Using HSE06@PBE in GPAW 26.7.0, we calculated the minimum direct gaps of 15 crystals that contain sulfur, and the results are listed below. The structures used here had been relaxed beforehand with a different method, r2SCAN+D3(BJ). The column for mean atomic mass is taken from the formula of each crystal, not from the calculations.

```
crystal     structure  mean atomic mass (u)  minimum direct gap (eV)
SCl              Aea2                 33.76                     3.75
ZrS2        CdI2 type                 51.78                     2.68
Ga5InS6            Cm                 54.65                     2.37
Al6Te2Se3S         Cm                 57.17                     1.89
WMo3S8           Pmm2                 60.68                     1.99
As4TeSeS4        Imm2                 63.45                     2.25
HfSn3S8         P-3m1                 65.92                     1.59
Sb4Se3S3         P2/m                 82.01                     0.50
WMoTeS3            Cm                 83.93                     1.68
ZrHf3Se3S5         Pm                 85.33                     1.71
W2SeS3           Pmm2                 90.47                     1.76
LuBiS2O        P4/nmm                 92.81                     1.13
W5Se4S6            Cm                 95.16                     1.96
W4Se5S3            Pm                102.20                     1.73
BiSb3Te3S3         Cm                105.32                     0.32
```

On the whole, minimum direct gap and mean atomic mass pull in opposite directions here: where the minimum direct gap is larger, the mean atomic mass is usually lower. Exceptions exist. For W5Se4S6, the minimum direct gap is 1.96 eV and the mean atomic mass 95.16 u, for HfSn3S8 they are 1.59 eV and 65.92 u, so the minimum direct gap of W5Se4S6 is larger while its mean atomic mass is higher. The largest minimum direct gap in the table belongs to SCl (3.75 eV). The smallest minimum direct gap belongs to BiSb3Te3S3 (0.32 eV). Despite nearly matching minimum direct gap (1.99 eV for WMo3S8, 1.96 eV for W5Se4S6), the two differ clearly in mean atomic mass, with 60.68 u and 95.16 u.